Crystals that contain ruthenium: calculated volume per atom and density

The table below lists the volume per atom and density of 13 crystals that contain ruthenium, calculated at the LDA level with ABINIT. The mean atomic mass requires no calculation, as it is fixed by the chemical formula.

| crystal | structure | volume per atom (Å³) | density (g/cm³) | mean atomic mass (u) |
|---|---|---|---|---|
| SrRu2As2 | I4/mmm | 18.5 | 7.9 | 88 |
| AgRu3 | P4/mmm | 13.9 | 12.3 | 103 |
| RuOsSi2 | P4/mmm | 12.3 | 11.8 | 87 |
| ZrRuTe | half-Heusler | 20.0 | 8.9 | 107 |
| TaRuSb | half-Heusler | 18.7 | 11.9 | 135 |
| Ru3OsSi4 | Im-3m | 12.2 | 10.3 | 76 |
| RuSi | CsCl type | 12.1 | 8.8 | 65 |
| TiRuTe | half-Heusler | 18.2 | 8.4 | 92 |
| TaRuBi | half-Heusler | 19.8 | 13.7 | 164 |
| RuOs3Si4 | Im-3m | 12.3 | 13.2 | 98 |
| NbAlRu2 | Heusler | 14.1 | 9.5 | 81 |
| IrRu | P4/mmm | 13.5 | 18.1 | 147 |
| TaRuP | half-Heusler | 15.9 | 10.9 | 104 |

Among the crystals in the table, ZrRuTe has the largest volume per atom (20.0 Å³), whereas RuSi has the smallest (12.1 Å³). In general, a higher mean atomic mass goes along with a larger volume per atom in this set. Not all pairs follow the trend. For IrRu, the mean atomic mass is higher than for SrRu2As2 (147 u against 88 u), while the volume per atom of IrRu (13.5 Å³) is smaller than that of SrRu2As2 (18.5 Å³). The 4 crystals that contain silicon have a mean volume per atom of 12.2 Å³, while the remaining ones average 17.0 Å³. SrRu2As2 and RuOsSi2 are almost equal in mean atomic mass, at 88 u and 87 u, but their volumes per atom of 18.5 Å³ and 12.3 Å³ are clearly distinct.